### Degree of spin polarisation near the Fermi level, formation energy, net spin moment per atom and density of states near the Fermi level of crystals that contain manganese

This table holds degree of spin polarisation near the Fermi level, formation energy, net spin moment per atom and density of states near the Fermi level of 13 crystals that contain manganese. Each value is a PBE result from VASP.

```
crystal	structure	degree of spin polarisation (%)	formation energy (eV/atom)	net moment per atom (μB)	DOS within 0.2 eV of the Fermi level (states/eV per atom)
Mn4CoNi2Pt	P4mm	5	-0.1129	2.25	0.58
MnFeCo2	I-4m2	6	0.0911	0.97	1.42
MnAlRu6	P4/mmm	6	0.0032	0.09	1.18
ScMnIn2Ni4	R-3m	22	-0.2642	0.53	0.61
MnFe2Co	P4/mmm	22	0.0431	1.93	0.97
MnFe3Co2	Cmmm	25	0.0158	2.14	0.78
MnFeNi2	P4mm	29	0.0376	1.01	1.38
Mn2Fe2Ni5Pt	P4mm	44	-0.0290	1.59	1.03
MnCoNi5Pt	Pmmm	46	-0.0618	1.05	1.26
Mn3Ga	P6_3/mmc	48	0.0128	0.99	1.63
Mn2TeS	R3m	49	-0.2368	2.42	0.53
Mn2As	P-62m	70	-0.1686	1.68	0.89
Y2MnCrO6	P-6m2	100	-2.6727	0.70	0.24
```

Of all entries, MnFeCo2 shows the highest formation energy (0.0911 eV/atom) and Y2MnCrO6 the lowest (−2.6727 eV/atom). Formation energy and density of states near the Fermi level tend to rise together. A higher formation energy usually comes with a higher density of states near the Fermi level.

Against the trend, MnFe3Co2 has a higher formation energy than MnCoNi5Pt, 0.0158 eV/atom against −0.0618 eV/atom, and a density of states near the Fermi level that is lower, 0.78 states/eV per atom against 1.26 states/eV per atom. The same break shows for MnFe2Co against Mn3Ga. With the higher formation energy, 0.0431 eV/atom against 0.0128 eV/atom, MnFe2Co still has a density of states near the Fermi level that is lower, 0.97 states/eV per atom against 1.63 states/eV per atom.